This table covers 17 crystals of space group P3m1. For each crystal it gives minimum direct gap, Poisson's ratio and shear modulus, as calculated with PBEsol in VASP.

```
crystal,minimum direct gap (eV),Poisson's ratio,shear modulus (GPa)
SrGaSiH,1.1,0.180,45.20
BaGaSnH,0.3,0.194,32.50
Ge2SnTe2Se,0.3,0.221,30.78
Be5CdSe6,1.4,0.263,40.32
Be3HgSeS3,1.1,0.274,41.68
Al3Sb2P,0.3,0.276,32.08
MgGeN2,0.2,0.280,71.84
LuZnAgP2,0.8,0.299,45.51
MgZn2TeS2,0.5,0.321,24.06
ZnCd2S3,1.1,0.357,20.67
Mg3CdO4,1.2,0.358,35.83
Ba2NiPtO6,1.0,0.361,21.93
MgCdHgS3,0.7,0.370,16.93
CdHgS2,0.2,0.376,16.47
LaYSe3,1.6,0.382,14.39
ScAlAs2,1.6,0.406,12.58
LuAlP2,1.7,0.422,11.18
```

Crystals with a higher shear modulus mostly have a lower Poisson's ratio. The rule has exceptions. Compare MgGeN2 with BaGaSnH. The shear modulus of MgGeN2 is higher: 71.84 GPa against 32.50 GPa. The Poisson's ratio of MgGeN2 is higher: 0.280 against 0.194.

The shear modulus hardly separates SrGaSiH (45.20 GPa) from LuZnAgP2 (45.51 GPa). The Poisson's ratio does, at 0.180 against 0.299. The shear modulus ranges from 11.18 GPa for LuAlP2 to 71.84 GPa for MgGeN2.